Minimum direct gaps for a set of crystals that contain fluorine

Calculated minimum direct gaps are given for 11 crystals that contain fluorine, using HSE06 as implemented in PySCF 2.15.1. Crystal structures were relaxed beforehand with PBEsol. No calculation enters the mean atomic mass, which is fixed by the formula.

```
crystal                    mean atomic mass (u)  minimum direct gap (eV)
CaF2 (fluorite)                           26.02                     9.68
CaLiF3 (cubic perovskite)                 20.80                     9.50
SrF2 (fluorite)                           41.87                     9.17
BaLiF3 (cubic perovskite)                 40.25                     8.71
NaSbF6 (Fm-3m)                            32.34                     7.10
LiSbF6 (Fm-3m)                            30.34                     6.90
KCdF3 (cubic perovskite)                  41.70                     6.83
HfNF (half-Heusler)                       70.50                     5.70
LiPbF3 (cubic perovskite)                 54.23                     5.19
KPbF3 (cubic perovskite)                  60.66                     3.82
LaSF (P4/nmm)                             63.32                     2.20
```

Minimum direct gaps range from 2.20 eV for LaSF to 9.68 eV for CaF2. Crystals with a larger minimum direct gap tend to have a lower mean atomic mass. Compared with LiSbF6, SrF2 has a larger minimum direct gap (9.17 eV versus 6.90 eV) and yet a higher mean atomic mass (41.87 u versus 30.34 u).